Calculated minimum direct gap and mean nearest-neighbour distance of crystals that contain lead

This table brings together the minimum direct gap and mean nearest-neighbour distance of 16 crystals that contain lead. The numbers come from calculations with vdW-DF-cx in SIESTA 5.4.2. Mean atomic masses are included for reference. They come from the formulas, not from the calculations.

<table>
<tr><th>crystal</th><th>structure</th><th>minimum direct gap (eV)</th><th>mean nearest-neighbour distance (Å)</th><th>mean atomic mass (u)</th></tr>
<tr><td>PbTiO3</td><td>P4mm</td><td>1.88</td><td>2.0425</td><td>60.6</td></tr>
<tr><td>PbTiO3</td><td>cubic perovskite</td><td>1.66</td><td>2.1326</td><td>60.6</td></tr>
<tr><td>SnPbO3</td><td>Amm2</td><td>1.60</td><td>2.1331</td><td>74.8</td></tr>
<tr><td>BaHf2PbO6</td><td>Amm2</td><td>3.72</td><td>2.1826</td><td>79.8</td></tr>
<tr><td>Ba2TiPbO6</td><td>P4/mmm</td><td>0.88</td><td>2.1889</td><td>62.6</td></tr>
<tr><td>PbO</td><td>P4/nmm</td><td>1.95</td><td>2.3619</td><td>111.6</td></tr>
<tr><td>Cs2PbO3</td><td>Cmc2_1</td><td>1.42</td><td>2.4109</td><td>86.8</td></tr>
<tr><td>PbF2</td><td>Pnma</td><td>4.45</td><td>2.4924</td><td>81.7</td></tr>
<tr><td>MgPbS2</td><td>R3m</td><td>1.74</td><td>2.5718</td><td>73.9</td></tr>
<tr><td>CsPbF3</td><td>Amm2</td><td>3.10</td><td>2.5764</td><td>79.4</td></tr>
<tr><td>HgPbS2</td><td>R3m</td><td>1.20</td><td>2.6414</td><td>118.0</td></tr>
<tr><td>PbSnS2</td><td>P4mm</td><td>0.60</td><td>2.8072</td><td>97.5</td></tr>
<tr><td>HgPbTeSe</td><td>R3m</td><td>0.59</td><td>2.8374</td><td>153.6</td></tr>
<tr><td>Pb4Sb2Te2S5</td><td>R-3m</td><td>0.26</td><td>2.9726</td><td>114.4</td></tr>
<tr><td>Pb2TeS</td><td>R-3m</td><td>0.62</td><td>3.0593</td><td>143.5</td></tr>
<tr><td>PbIBr</td><td>R3m</td><td>2.42</td><td>3.1245</td><td>138.0</td></tr>
</table>

The mean nearest-neighbour distance and the mean atomic mass follow each other fairly well. A larger mean nearest-neighbour distance usually means a higher mean atomic mass. Not every crystal fits, though. CsPbF3 has a mean nearest-neighbour distance of 2.5764 Å against 2.3619 Å for PbO, but its mean atomic mass, at 79.4 u, is lower than the 111.6 u of PbO. A nearly equal mean nearest-neighbour distance, 2.8072 Å for PbSnS2 and 2.8374 Å for HgPbTeSe, does not mean a similar mean atomic mass: here it is 97.5 u against 153.6 u.